# Table of change in volume per atom, substitution energy and density of states near the Fermi level for a set of arsenic-doped crystals

We ran PBEsol calculations in GPAW for 12 arsenic-doped crystals. The table gives the resulting change in volume per atom, substitution energy and density of states near the Fermi level for each of them.

| crystal | crystal structure | defect | change in volume (%) | substitution energy (eV) | DOS within 0.4 eV of the Fermi level (states/eV per atom) |
|---|---|---|---|---|---|
| Si2GeC | P3m1 | As-doped, cell of 32 atoms | 4.798 | -0.49 | 0.161 |
| Cu3Ge | P-6m2 | As-doped, cell of 36 atoms | 0.427 | 0.21 | 0.331 |
| Si7C | Amm2 | As-doped, cell of 32 atoms | 3.861 | -1.93 | 0.123 |
| Si4GeC | P3m1 | As-doped, −2% biaxial strain in the (0001) plane, cell of 24 atoms | -0.261 | -0.06 | 0.186 |
| TaSi2 | P6_222 | As-doped, cell of 27 atoms | 0.565 | 0.59 | 0.311 |
| YAl2Ge2 | P-3m1 | As-doped, cell of 30 atoms | 0.284 | -0.17 | 0.316 |
| MoP | WC type | As-doped, cell of 36 atoms | 0.665 | 1.05 | 0.395 |
| Hf3Ge2 | P4/mbm | As-doped, cell of 30 atoms | -0.075 | -0.50 | 0.606 |
| Ge | R-3 | As-doped, cell of 32 atoms | 0.667 | 0.21 | 0.199 |
| SrPd2Ge2 | I4/mmm | As-doped, cell of 25 atoms | 0.028 | -0.18 | 0.534 |
| TiSi | Cmmm | As-doped, +0.8% biaxial strain in the (010) plane, cell of 32 atoms | 1.691 | 0.15 | 0.612 |
| Si2Ge3C | P3m1 | As-doped, cell of 24 atoms | 0.281 | 0.08 | 0.146 |

We see no clear connection between the density of states near the Fermi level and the substitution energy across these crystals. Among these crystals, As-doped MoP has the highest substitution energy, at 1.05 eV, while As-doped Si7C has the lowest substitution energy, at -1.93 eV. The energies below are for neutral defects, taking the pure elements as the source and sink of atoms.